**Computed elastic constant C11, lattice parameter a and elastic constant C13 across crystals of space group R3m**

The values below are elastic constant C11, lattice parameter a and elastic constant C13 of 7 crystals of space group R3m, computed with PET-MAD-S 1.6+D3(BJ) as implemented in UPET 0.3.1.

| crystal | C11 (GPa) | a (Å) | C13 (GPa) |
|---|---|---|---|
| ZnS | 126.2 | 3.789 | 47.1 |
| ZnSe | 105.2 | 3.979 | 36.8 |
| MgZn6Se7 | 105.0 | 4.007 | 35.2 |
| ZnTe | 84.5 | 4.285 | 27.4 |
| AgBiPCl | 74.6 | 3.926 | 45.1 |
| SnPbAsP | 69.3 | 4.076 | 7.0 |
| In4TeSe2S | 66.9 | 4.048 | 13.7 |

Most crystals with a higher elastic constant C13 show a smaller lattice parameter a, although the pattern is not strict. Against this tendency, ZnTe combines a higher elastic constant C13 than SnPbAsP (27.4 GPa against 7.0 GPa) with a lattice parameter a that is larger (4.285 Å against 4.076 Å).